The following table gathers calculated effective hole mass and band gap for 14 crystals that contain nitrogen. The calculations were performed in VASP at the revTPSS level. All structures had been relaxed beforehand at the r2SCAN level. The mean atomic mass depends only on the formula and is therefore not a calculated quantity.

| crystal | hole mass (mₑ) | mean atomic mass (u) | band gap (eV) |
|---|---|---|---|
| Na3BN2 (P2_1/c) | 3.170 | 18 | 1.831 |
| Zr3Si3N8 (R3) | 1.821 | 34 | 2.490 |
| La3GeN3O2 (Fmm2) | 1.078 | 63 | 1.909 |
| Y3GeN3O2 (Fmm2) | 0.943 | 46 | 2.308 |
| Zn2SiSnN4 (Pc) | 0.891 | 42 | 1.465 |
| Si2PN3 (P2_1) | 0.773 | 22 | 2.072 |
| Sc2AlIn2N5 (R-3m) | 0.627 | 42 | 1.432 |
| LaHfNO2 (Pmma) | 0.575 | 73 | 1.259 |
| Sc5AlInN7 (Cm) | 0.559 | 33 | 0.783 |
| Sc3AlInN5 (Imm2) | 0.464 | 35 | 0.842 |
| ScAlIn2N4 (C2/m) | 0.458 | 45 | 1.460 |
| YSc2In2N5 (R-3m) | 0.413 | 48 | 0.706 |
| Si3As3N (P6_3/m) | 0.336 | 46 | 0.333 |
| TaNb3N4 (Cm) | 0.172 | 64 | 0.404 |

Of the crystals in the table, Na3BN2 has the largest effective hole mass, at 3.170 mₑ, and TaNb3N4 the smallest, at 0.172 mₑ. There is a general tendency for the band gap to be larger in those crystals whose effective hole mass is larger. Compare Na3BN2 with Y3GeN3O2. With 3.170 mₑ against 0.943 mₑ, Na3BN2 has a larger effective hole mass, yet its band gap of 1.831 eV is smaller than the 2.308 eV of Y3GeN3O2.